## Calculated distance to the site's neighbours, substitution energy and change in volume per atom of boron-doped crystals

Using SevenNet-0 as implemented in SevenNet 0.13.0, we computed the distance to the site's neighbours, substitution energy and change in volume per atom of 13 boron-doped crystals. The table below summarizes these values.

| crystal | crystal structure | defect | mean distance to neighbours (Å) | substitution energy (eV) | change in volume (%) |
|---|---|---|---|---|---|
| SiC | wurtzite | B-doped, cell of 36 atoms | 2.004 | 1.643 | 1.393 |
| NbO | Pm-3m | B-doped, cell of 24 atoms | 2.156 | 6.001 | 1.303 |
| TiSi4C5 | R3m | B-doped, cell of 40 atoms | 2.009 | 1.431 | 1.247 |
| GeC | zinc blende | B-doped, cell of 32 atoms | 2.046 | 0.225 | 0.808 |
| Zr2CN | R-3m | B-doped, cell of 28 atoms | 2.369 | 0.744 | 0.801 |
| Al3CoAg2 | P3m1 | B-doped, cell of 24 atoms | 1.906 | 1.174 | 0.031 |
| Fe4CoNi2Pt | P4/mmm | B-doped, cell of 32 atoms | 2.596 | 2.123 | −1.488 |
| Si3C | P3m1 | B-doped, cell of 36 atoms | 1.654 | −0.960 | −1.919 |
| Ge | diamond | B-doped, cell of 54 atoms | 2.138 | 1.041 | −2.258 |
| Si3Ge5 | P3m1 | B-doped, cell of 32 atoms | 2.179 | 1.282 | −2.443 |
| Zr3Si3N8 | R3 | B-doped, cell of 28 atoms | 1.729 | 0.637 | −2.565 |
| Si3N4 | I-43d | B-doped, cell of 28 atoms | 1.608 | 2.127 | −2.735 |
| SiO2 | C2/c | B-doped, cell of 24 atoms | 1.465 | 4.000 | −3.930 |

The substitution energy does not follow the distance to the site's neighbours in any evident way across this set. The highest substitution energy in the table belongs to B-doped NbO (6.001 eV), and the lowest belongs to B-doped Si3C (−0.960 eV). With an almost equal distance to the site's neighbours, 2.156 Å for B-doped NbO and 2.138 Å for B-doped Ge, the two crystals still differ clearly in their substitution energy: 6.001 eV against 1.041 eV.

All defects considered are neutral, with energies given for atoms exchanged with the pure elements.